The values in this table are calculated degree of spin polarisation near the Fermi level and Fermi velocity for 18 crystals of two elements, obtained with LDA as implemented in PySCF 2.15.1. Geometries were taken from a prior relaxation with PBEsol. The mean atomic mass is not a calculated result but follows from the formula.

```
crystal,structure,degree of spin polarisation (%),mean atomic mass (u),mean Fermi velocity (×10⁵ m/s)
HoBi,rock salt,97.86,187,0.276
HoSb,rock salt,97.90,143,0.286
HoAs,rock salt,98.24,120,0.342
PrN,rock salt,97.75,77,0.498
SmY,NiAs type,53.50,120,0.986
TmN,rock salt,96.80,91,1.078
TbSe,rock salt,79.87,119,1.497
FeO,P4_2/mmc,70.33,36,1.581
Fe3Ge,Cu3Au type,57.94,60,2.513
FeO,rock salt,99.65,36,3.216
AlFe,CsCl type,74.96,41,3.220
CrS,NiAs type,2.12,42,3.251
CoCu,CsCl type,66.64,61,3.295
AlCo,R-3m,38.70,43,3.339
CrSe,NiAs type,45.67,65,3.444
FeCu,P4/mmm,62.88,60,3.590
GdRu3,Cu3Au type,18.64,115,3.971
GdC2,I4/mmm,3.42,60,9.569
```

The degree of spin polarisation near the Fermi level is highest for FeO (rock salt) (99.65 %) and lowest for CrS (2.12 %). The degree of spin polarisation near the Fermi level and the Fermi velocity tend to move in opposite directions: a higher degree of spin polarisation near the Fermi level usually goes with a lower Fermi velocity. The tendency does not hold for FeO (rock salt) and SmY. Although the degree of spin polarisation near the Fermi level of FeO (rock salt), 99.65 %, is higher than that of SmY, 53.50 %, its Fermi velocity of 3.216 ×10⁵ m/s is higher than the 0.986 ×10⁵ m/s of SmY. The mean degree of spin polarisation near the Fermi level is 98.00 % for the 3 crystals that contain holmium and 57.92 % for the others. Going down the group gives a degree of spin polarisation near the Fermi level that falls throughout: HoAs 98.24 %, HoSb 97.90 %, HoBi 97.86 %.